## Table of density of states near the Fermi level and maximum atomic spin moment for crystals that contain boron

We calculated the density of states near the Fermi level and maximum atomic spin moment of 17 crystals that contain boron with PBE, using CP2K, and collected the results in this table. The crystal structures were relaxed with PBEsol before these calculations. The mean atomic mass isn't a calculated result. It follows directly from the formula.

| crystal | structure | mean atomic mass (u) | DOS within 0.2 eV of the Fermi level (states/eV per atom) | max. spin moment of an atom (μB) |
|---|---|---|---|---|
| MnFeB8 | P2/m | 19.73 | 0.18 | 0.6 |
| MnRhB2P2 | Pm | 40.24 | 0.27 | 1.9 |
| MnMoB2 | I-4m2 | 43.13 | 0.33 | 1.9 |
| AlFe2B2 | Cmmm | 32.06 | 0.34 | 1.6 |
| FeNi3B4 | Cm | 34.40 | 0.37 | 0.7 |
| MnFe2NiB4 | Pm | 33.57 | 0.39 | 1.7 |
| FeNi3B4 | Pm | 34.40 | 0.40 | 1.1 |
| Mn2AlB2 | Cmmm | 31.70 | 0.44 | 0.5 |
| MnFeB2 | P2_1/m | 33.10 | 0.45 | 1.8 |
| Fe2WB4 | Immm | 48.40 | 0.46 | 0.8 |
| FeMo2B2 | P4/mbm | 53.87 | 0.50 | 1.8 |
| Nb2MnB2 | P4/mbm | 52.47 | 0.50 | 0.7 |
| Fe3CoB4 | Imm2 | 33.71 | 0.52 | 1.6 |
| FeNiB2 | I-4m2 | 34.04 | 0.54 | 1.2 |
| MnCoB2P2 | Pm | 32.91 | 0.55 | 1.0 |
| FeB | Pnma | 33.33 | 0.75 | 1.3 |
| Co2B | I4/mcm | 42.89 | 0.96 | 1.1 |

Sorting by maximum atomic spin moment doesn't bring the mean atomic mass into any clear order here.